The following table gives the effective electron mass and maximum zone-centre phonon frequency without LO shift of 6 crystals that contain molybdenum, as calculated in GPAW 26.7.0 with LDA.

| crystal | structure | electron mass (mₑ) | max. phonon at Γ, no LO shift (cm⁻¹) |
|---|---|---|---|
| CaMoS4 | I4_1/a | 0.84 | 487 |
| MoS2 | P6_3/mmc | 0.54 | 475 |
| MoSe2 | R3m | 0.53 | 353 |
| MoSe2 | P6_3/mmc | 0.50 | 357 |
| WMoSe4 | P-6m2 | 0.47 | 356 |
| WMoTe4 | P-6m2 | 0.41 | 295 |

- Of the crystals in the table, CaMoS4 has the largest effective electron mass, at 0.84 mₑ, and WMoTe4 has the smallest, at 0.41 mₑ.
- The effective electron mass and the maximum zone-centre phonon frequency without LO shift mostly move in the same direction. A crystal with a larger effective electron mass usually also has a higher maximum zone-centre phonon frequency without LO shift.
- Compare MoSe2 (R3m) and MoSe2 (P6_3/mmc): the effective electron mass is larger for MoSe2 (R3m) (0.53 mₑ as opposed to 0.50 mₑ), yet the maximum zone-centre phonon frequency without LO shift of MoSe2 (R3m) is lower, at 353 cm⁻¹ against 357 cm⁻¹.
- MoS2 and MoSe2 (R3m) have nearly the same effective electron mass (0.54 mₑ and 0.53 mₑ), yet their values of maximum zone-centre phonon frequency without LO shift differ clearly: 475 cm⁻¹ and 353 cm⁻¹.